Minimum direct gaps computed for crystals that contain aluminium

Calculations with PW91 in GPAW 26.7.0 give the minimum direct gaps of the 12 crystals that contain aluminium shown in the table. These calculations start from structures relaxed with PBE. The mean atomic mass is not a result of the calculations. It follows directly from the chemical formula.

```
crystal,structure,minimum direct gap (eV),mean atomic mass (u)
Al2O3,R-3c,5.90,20.39
AlN,wurtzite,4.03,20.49
AlGaO3,R3,3.72,28.94
GaAlN2,Pca2_1,2.92,31.18
GaAlN2,Cm,2.84,31.18
NbAlO4,P2_1/c,1.99,30.65
Al3BiAs2O12,C2,1.89,35.10
Al3Ga2As2P3,Imm2,1.64,46.32
Sc2AlGaN4,Cm,1.56,30.33
AlGaInN3,Cm,1.19,42.26
Al6SbAs5,P3m1,0.65,54.86
Al6Ga2P7N,Cm,0.61,33.26
```

Of all entries, Al2O3 has the largest minimum direct gap (5.90 eV) and Al6Ga2P7N the smallest (0.61 eV). A larger minimum direct gap mostly goes with a lower mean atomic mass in this table.

An exception: Al3Ga2As2P3 has a larger minimum direct gap than Al6Ga2P7N (1.64 eV and 0.61 eV), but the mean atomic mass of Al3Ga2As2P3, 46.32 u, is higher than that of Al6Ga2P7N, 33.26 u. Of the crystals in the table, 4 contain oxygen. Their mean minimum direct gap is 3.38 eV, against 1.93 eV for the others.